Calculated formation energy and volume per atom of crystals of space group P4/mmm that contain tungsten

For 6 crystals of space group P4/mmm that contain tungsten, the formation energy and volume per atom given in the table were obtained from MS2 calculations performed with VASP. The column of mean atomic masses is derived from the formulas and is not a result of the calculations.

<table>
<tr><th>crystal</th><th>formation energy (eV/atom)</th><th>mean atomic mass (u)</th><th>volume per atom (Å³)</th></tr>
<tr><td>TiRu2W</td><td>-0.2874</td><td>108.46</td><td>14.31</td></tr>
<tr><td>TiRh2W</td><td>-0.4181</td><td>109.38</td><td>14.41</td></tr>
<tr><td>WMo2</td><td>-0.0101</td><td>125.25</td><td>15.62</td></tr>
<tr><td>TiTaW2</td><td>0.0120</td><td>149.12</td><td>16.01</td></tr>
<tr><td>TaNbW2</td><td>-0.0496</td><td>160.38</td><td>16.51</td></tr>
<tr><td>TaW2Mo</td><td>-0.0730</td><td>161.15</td><td>15.95</td></tr>
</table>

Among the crystals in the table, TiTaW2 has the highest formation energy (0.0120 eV/atom), whereas TiRh2W has the lowest (-0.4181 eV/atom). In general, a higher formation energy goes along with a larger volume per atom in this set. This trend does not hold for every pair, however. Of TiRu2W and TiRh2W, TiRu2W has the higher formation energy (-0.2874 eV/atom against -0.4181 eV/atom), yet its volume per atom (14.31 Å³) is smaller than that of TiRh2W (14.41 Å³). A mean formation energy of -0.0369 eV/atom is found for the 3 crystals that contain tantalum, against -0.2385 eV/atom for the remaining crystals.